## Crystals that contain caesium: mean nearest-neighbour distance, minimum optical phonon frequency and electronic permittivity

For 16 crystals that contain caesium, the mean nearest-neighbour distance, minimum optical phonon frequency and electronic permittivity are given in the following table. The values were obtained from calculations with r2SCAN in the unnamed code.

```
crystal                    mean nearest-neighbour distance (Å)  min. optical phonon at Γ (cm⁻¹)  electronic relative permittivity
Cs2SiF6 (Fm-3m)                                           2.03                               66                               2.0
Cs2SnF6 (Fm-3m)                                           2.26                               54                               2.0
Cs2ZrF6 (Fm-3m)                                           2.29                               29                               2.1
CsCaF3 (cubic perovskite)                                 2.45                               94                               2.3
CsMgF3 (cubic perovskite)                                 2.27                              157                               2.4
ThCs2F6 (P-62m)                                           2.49                               42                               2.4
Cs2BrF (R-3m)                                             3.21                               48                               2.5
CsCdF3 (cubic perovskite)                                 2.42                               85                               2.5
Cs2IBr (R-3m)                                             3.73                               46                               2.5
Cs2LiYCl6 (Fm-3m)                                         2.83                               50                               2.8
Cs4TiGeCl12 (R-3m)                                        2.63                               28                               2.9
CsCdBr3 (P6_3/mmc)                                        3.01                               25                               3.2
Cs2PtBr6 (Fm-3m)                                          2.79                               43                               3.6
CsYO2 (P6_3/mmc)                                          2.41                              −76                               3.6
CsSnBr3 (Pnma)                                            3.02                              −43                               3.8
Cs2ZrI6 (Fm-3m)                                           3.17                               14                               3.9
```

When the mean electronic permittivity is taken separately, 2.3 is obtained for the 8 crystals that contain fluorine and 3.3 for the others. In general, the electronic permittivity tends to be lower where the minimum optical phonon frequency is higher. This is a tendency, not a strict rule. The trend does not hold everywhere. Compared with Cs2ZrF6, CsCdF3 has a higher minimum optical phonon frequency (85 cm⁻¹ against 29 cm⁻¹), but its electronic permittivity is higher (2.5 against 2.1). By convention, imaginary phonon frequencies are listed here as negative numbers. If one of them appears, it is concluded that the structure is not stable in the form given.